Here are elastic constant C12 and basal-plane lattice thermal conductivity at 300 K for 13 crystals that contain zinc. All values come from PBEsol calculations run in VASP.

| crystal | C12 (GPa) | basal-plane lattice thermal conductivity at 300 K (W/(m K)) |
|---|---|---|
| ZnGeAs2 (I-42d) | 50 | 17.21 |
| ZnGeN2 (I-42d) | 138 | 61.65 |
| Mg3Zn2O5 (R-3m) | 103 | 11.08 |
| NaZnP (P4/nmm) | 19 | 3.78 |
| MgZnO2 (P-6m2) | 138 | 22.86 |
| ZnBeS2 (I-42d) | 67 | 22.53 |
| MgZnS2 (P-4m2) | 34 | 17.92 |
| KZnAs (P6_3/mmc) | 32 | 4.23 |
| CaZn2P2 (P-3m1) | 42 | 7.77 |
| ZnGeN2 (R-3m) | 129 | 6.73 |
| SrZn2P2 (P-3m1) | 36 | 10.16 |
| MgZn2O3 (P3m1) | 109 | 38.15 |
| KLiZnTe2 (I-4m2) | 7 | 1.28 |

For MgZnO2 and ZnBeS2 the basal-plane lattice thermal conductivity at 300 K is close, 22.86 W/(m K) against 22.53 W/(m K). The elastic constant C12 is not: 138 GPa against 67 GPa. On the whole, crystals with a higher basal-plane lattice thermal conductivity at 300 K also have a higher elastic constant C12, though not every pair follows this. Not every pair follows it. For MgZnS2 the basal-plane lattice thermal conductivity at 300 K is 17.92 W/(m K) and for ZnGeN2 (R-3m) it is 6.73 W/(m K), but the elastic constant C12 of MgZnS2 (34 GPa) is lower than that of ZnGeN2 (R-3m) (129 GPa). If we group the 3 crystals that contain oxygen on their own, their elastic constant C12 averages 117 GPa. The others average 55 GPa.